### Table of minimum direct gap, electron affinity and ionisation energy: films with (11-20) faces that contain carbon

This table covers 13 films with (11-20) faces that contain carbon. Their minimum direct gap, electron affinity and ionisation energy come from PBEsol calculations run in Quantum ESPRESSO.

```
crystal,crystal structure,film,minimum direct gap (eV),electron affinity (eV),ionisation energy (eV)
SiC3(11-20),R3m,5.6 Å,0.50,4.666,5.1
Si7C(11-20),R3m,3.7 Å,0.75,4.518,5.2
Si2GeC(11-20),R3m,3.5 Å,1.05,4.194,5.0
VGaC2(11-20),P6_3mc,4.9 Å,0.49,4.186,4.5
SnGeSiC(11-20),P3m1,3.7 Å,0.77,4.093,4.8
GeSn2C(11-20),R3m,3.9 Å,0.60,4.086,4.6
ZnSiCS(11-20),R3m,9.9 Å,1.20,4.007,5.0
AlInTeC(11-20),R3m,3.9 Å,1.53,3.739,5.1
ZrSiC2(11-20),R3m,6.6 Å,0.89,2.916,3.7
SiC(11-20),wurtzite,"10.8 Å, H-capped",2.64,2.395,5.0
K3Ca3Se2C3O7F3(11-20),–,"8 Å, Se at the surface",2.86,2.224,5.1
Na2PdC2(11-20),P-3m1,4.5 Å,1.26,1.936,3.2
CsKPtC2(11-20),–,"10 Å, Cs at the surface",0.88,1.109,2.0
```

The minimum direct gap ranges from 0.49 eV for VGaC2(11-20) to 2.86 eV for K3Ca3Se2C3O7F3(11-20). Crystals with a larger electron affinity mostly have a smaller minimum direct gap. AlInTeC(11-20) and CsKPtC2(11-20) run against this tendency: AlInTeC(11-20) has the larger electron affinity (3.739 eV against 1.109 eV), yet its minimum direct gap is larger, 1.53 eV against 0.88 eV. Si2GeC(11-20) is a further exception. Its electron affinity is larger than that of GeSn2C(11-20) (4.194 eV against 4.086 eV), yet its minimum direct gap is larger than that of GeSn2C(11-20) (1.05 eV against 0.60 eV).